For 12 crystals that contain molybdenum, the mean nearest-neighbour distance, density and formation energy were calculated with r2SCAN using VASP 6.6.1. The results are collected in the following table.

```
crystal      structure  mean nearest-neighbour distance (Å)  density (g/cm³)  formation energy (eV/atom)
CrMoO6          P4/mbm                                 1.84            4.163                      -1.579
ZrMo3N4          P-6m2                                 2.19            8.559                      -0.723
ZrTi2MoSi4        C2/m                                 2.52            5.189                      -0.548
NiPt4Mo2Si5         Pm                                 2.42           11.060                      -0.484
Nb2WMoAs4         Pmm2                                 2.58            9.422                      -0.442
VMoSi4            C2/m                                 2.56            5.523                      -0.422
Al3Mo3Si2Ge         C2                                 2.58            6.367                      -0.359
Al3Mo           I4/mmm                                 2.67            4.937                      -0.295
AlWMo2        P4_2/mmc                                 2.55           10.970                      -0.202
Ti2Al6Mo          C222                                 2.65            4.057                      -0.171
VMoGe4          Pmc2_1                                 2.57            7.849                      -0.116
AlMo              P3m1                                 2.75            6.545                       0.065
```

The formation energy and the mean nearest-neighbour distance show a broad tendency to go together. Crystals with a higher formation energy mostly also have a larger mean nearest-neighbour distance. A counterexample is provided by AlWMo2 and Nb2WMoAs4. The former has the higher formation energy, -0.202 eV/atom as opposed to -0.442 eV/atom, but the smaller mean nearest-neighbour distance, 2.55 Å as opposed to 2.58 Å. The highest formation energy in the table belongs to AlMo (0.065 eV/atom), whereas the lowest formation energy is found for CrMoO6 (-1.579 eV/atom).